# Computed substitution energy and distance to the site's neighbours for cadmium-doped crystals

For 10 cadmium-doped crystals I have computed the substitution energy and distance to the site's neighbours with MACE-MPA-0, using MACE. The results are collected in the table below.

| crystal | crystal structure | defect | substitution energy (eV) | mean distance to neighbours (Å) |
|---|---|---|---|---|
| BiSb3Se6 | – | Cd-doped, sheet, cell of 20 atoms | -0.51 | 2.898 |
| AlIn3P4 | P-42m | Cd-doped, −2.4% biaxial strain in the (001) plane, cell of 32 atoms | 1.15 | 2.561 |
| NaTlO2 | R-3m | Cd-doped, cell of 28 atoms | -0.06 | 2.374 |
| Sc2AlN3 | P-3m1 | Cd-doped, cell of 24 atoms | 4.91 | 2.300 |
| GaInTe2 | – | Cd-doped, sheet, cell of 36 atoms | 0.33 | 2.881 |
| Ti2GaAs3 | P-6m2 | Cd-doped, cell of 24 atoms | 0.13 | 2.847 |
| MgZnSe2 | P3m1 | Cd-doped, cell of 36 atoms | 0.12 | 2.690 |
| Cu2ZnSnS4 | Pmn2_1 | Cd-doped, cell of 32 atoms | 0.41 | 2.552 |
| Nb6BiSb | Pm-3 | Cd-doped, cell of 32 atoms | 1.89 | 3.006 |
| GaCuHg2Se4 | I-42m | Cd-doped, cell of 32 atoms | -0.82 | 2.683 |

No crystal in the table exceeds Cd-doped Nb6BiSb in distance to the site's neighbours (3.006 Å), and none falls below Cd-doped Sc2AlN3 (2.300 Å). I can see no clear relation between distance to the site's neighbours and substitution energy in this table. The defects are neutral, and their energies are for atoms exchanged with the pure elements.